### Calculated density of states near the Fermi level and maximum atomic spin moment for point defects in crystals that contain vanadium

All values in the table are calculated results: the density of states near the Fermi level and maximum atomic spin moment of 12 point defects in crystals that contain vanadium, obtained with PBEsol in the unnamed plane-wave code.

```
crystal    crystal structure                                     defect  DOS within 0.4 eV of the Fermi level (states/eV per atom)  max. spin moment of an atom (μB)
HfTi2VO8                Cmm2  O vacancy (site 4 of 4), cell of 23 atoms                                                      0.316                             1.203
Mg2VO4                spinel                                   12.5% Cl                                                      0.367                             1.311
NbVO4                 I4_1md         V-on-Nb antisite, cell of 36 atoms                                                      0.422                             1.289
V2AuPdS4               P-3m1                 Sn-doped, cell of 32 atoms                                                      0.441                             0.422
Ti3VAl2C2               P3m1                 Mn-doped, cell of 32 atoms                                                      0.477                             0.985
NbV3O8                  Cmmm  O vacancy (site 2 of 3), cell of 23 atoms                                                      0.485                             1.161
VO2                   rutile                                   6.25% Se                                                      0.500                             1.037
V2ZnO4              I4_1/amd                 Sn-doped, cell of 28 atoms                                                      0.516                             1.679
V2O3                    R-3c                 Ti-doped, cell of 40 atoms                                                      0.517                             0.986
HfVN2                  P-6m2                V vacancy, cell of 31 atoms                                                      0.564                             0.380
NbV2Te6                 C2/m          Te interstitial, cell of 28 atoms                                                      0.655                             1.732
VBrO                       –                            12.5% Cl, sheet                                                      0.722                             1.607
```

The density of states near the Fermi level ranges from 0.316 states/eV per atom for the O vacancy in HfTi2VO8 up to 0.722 states/eV per atom for VBrO with 12.5% Cl. In this table we could not see any clear relation between the density of states near the Fermi level and the maximum atomic spin moment. Sn-doped V2ZnO4 and Ti-doped V2O3 have nearly the same density of states near the Fermi level (0.516 states/eV per atom and 0.517 states/eV per atom), but their maximum atomic spin moments are clearly different (1.679 μB and 0.986 μB).